The table lists change in volume per atom, distance to the site's neighbours and substitution energy for 9 germanium-doped crystals. We compute every value with PET-OMat-S, running UPET 0.3.1.

| crystal | crystal structure | defect | change in volume (%) | mean distance to neighbours (Å) | substitution energy (eV) |
|---|---|---|---|---|---|
| B2TeS2 | I4_1md | Ge-doped, cell of 30 atoms | 4.37 | 2.367 | 0.739 |
| Co2NiS4 | spinel | Ge-doped, cell of 28 atoms | 2.38 | 2.400 | 0.548 |
| NiSi | Pmmn | Ge-doped, cell of 32 atoms | 0.94 | 2.427 | 0.644 |
| AlGa5As5P | Pm | Ge-doped, cell of 24 atoms | 0.65 | 2.507 | 0.999 |
| BaSi2 | P4_332 | Ge-doped, cell of 48 atoms | 0.35 | 2.540 | −0.178 |
| CdSiP2 | I-42d | Ge-doped, cell of 40 atoms | 0.00 | 2.583 | 1.453 |
| CuInS2 | P6_3/mmc | Ge-doped, cell of 32 atoms | −0.85 | 2.622 | 1.291 |
| Hf2Ru2AsP | P-6 | Ge-doped, cell of 36 atoms | 0.09 | 2.690 | 0.221 |
| MgSe | rock salt | Ge-doped, cell of 54 atoms | 0.68 | 2.782 | 4.185 |

- If we scan the distance to the site's neighbours column, Ge-doped MgSe comes out on top and Ge-doped B2TeS2 ends up at the bottom.
- Distance to the site's neighbours and change in volume per atom tend to pull in opposite directions here: a larger distance to the site's neighbours usually comes with a smaller change in volume per atom.
- Not every pair follows it. Ge-doped MgSe has a distance to the site's neighbours of 2.782 Å and Ge-doped CdSiP2 one of 2.583 Å, but the change in volume per atom of Ge-doped MgSe is 0.68 %, which is larger than the 0.00 % of Ge-doped CdSiP2.
- If we split the table, the 3 crystals that contain sulfur average 2.463 Å in distance to the site's neighbours, while the rest average 2.588 Å.